All entries in the table below, the volume per atom and minimum direct gap of 8 crystals that contain silicon, are results of calculations with r2SCAN performed in GPAW.

```
crystal       structure  volume per atom (Å³)  minimum direct gap (eV)
SiGeSn2Se4S4         C2                 27.90                      2.3
Si11Ge             P3m1                 20.41                      1.2
SiGeO4            F-43m                 19.03                      5.0
SiO2                 Cc                 14.94                      6.4
Si2Sn2SO7            Cm                 12.80                      1.6
HfSi5C6            P3m1                 11.27                      1.6
Ti5SiN8           F-43m                 10.42                      0.7
Si2GeSnO8          Cmm2                  9.21                      3.4
```

The volume per atom spans a range from 9.21 Å³ for Si2GeSnO8 to 27.90 Å³ for SiGeSn2Se4S4. The minimum direct gap does not follow the volume per atom in any recognisable way across this set. If we separate out the 4 crystals that contain germanium, their mean volume per atom comes to 19.14 Å³, while the rest average 12.36 Å³.